The following 10 crystals that contain hydrogen were calculated with PBE in VASP 6.6.1, and the table reports their density and volume per atom. The mean atomic mass given in the table is derived from the composition alone.

```
crystal  structure  density (g/cm³)  mean atomic mass (u)  volume per atom (Å³)
RbB3H3       Fm-3m              2.0                    17                  14.2
Be3ReH        Pmmm              7.8                    43                   9.1
Sb2P3H      I4/mmm              4.1                    56                  22.7
Zr2H3        P-3m1              4.8                    37                  12.7
Na2Te2H       Fmmm              2.6                    60                  38.0
In3B2H3      Pm-3m              5.6                    46                  13.7
Ti2H3        P-3m1              4.1                    20                   8.0
Ta4H3       P4/mmm              9.2                   104                  18.7
Bi3H2         R-3m              9.5                   126                  22.0
GaH           Pmmn              4.7                    35                  12.4
```

The volumes per atom range from 8.0 Å³ for Ti2H3 to 38.0 Å³ for Na2Te2H. In general, the volume per atom rises with the mean atomic mass, though not in every case. Be3ReH and RbB3H3 run counter to this tendency. Be3ReH has the higher mean atomic mass of the two, 43 u against 17 u, but a smaller volume per atom, 9.1 Å³ against 14.2 Å³.

With PBE, volumes usually come out slightly larger than measured, and densities correspondingly slightly too low.